# Refractive index and volume per atom in crystals of three elements, computed values

Here you find calculated refractive index and volume per atom for 14 crystals of three elements. The method is PBE, and the program is Quantum ESPRESSO. The column with mean atomic mass is not a result of the calculations. It follows directly from the formula.

| crystal | structure | mean atomic mass (u) | long-wavelength refractive index | volume per atom (Å³) |
|---|---|---|---|---|
| Rb2TeI6 | Fm-3m | 118 | 2.24 | 47.1 |
| CsNaTe | P4/nmm | 94 | 2.08 | 41.4 |
| TaAgO3 | P4/mbm | 67 | 2.60 | 12.5 |
| Cs2ZrCl6 | Fm-3m | 63 | 1.66 | 34.6 |
| CdZnS2 | Pmn2_1 | 60 | 2.46 | 22.9 |
| HfSnO4 | P-4m2 | 60 | 2.28 | 11.7 |
| Ca2PI | R-3m | 60 | 2.43 | 30.0 |
| Sr2NCl | R-3m | 56 | 2.16 | 23.4 |
| InPS4 | I-4 | 46 | 2.32 | 26.1 |
| Sc2InN3 | P-3m1 | 41 | 3.08 | 12.0 |
| AlCuS2 | I-42d | 39 | 2.59 | 18.7 |
| AlInO3 | R3c | 38 | 2.06 | 10.5 |
| K2NaCl3 | P-3m1 | 35 | 1.54 | 29.0 |
| MgSiO3 | C2/c | 20 | 1.67 | 11.2 |

Knowing the refractive index of a crystal in this table does not help you guess its volume per atom. K2NaCl3 has the lowest refractive index of all entries. Sc2InN3 has the highest refractive index. Of the crystals listed, 3 contain chlorine. Their refractive index averages 1.79, against 2.35 for the others. Similar refractive index does not mean similar volume per atom. Rb2TeI6 has 2.24 and HfSnO4 has 2.28. But the volume per atom is 47.1 Å³ for Rb2TeI6 and 11.7 Å³ for HfSnO4.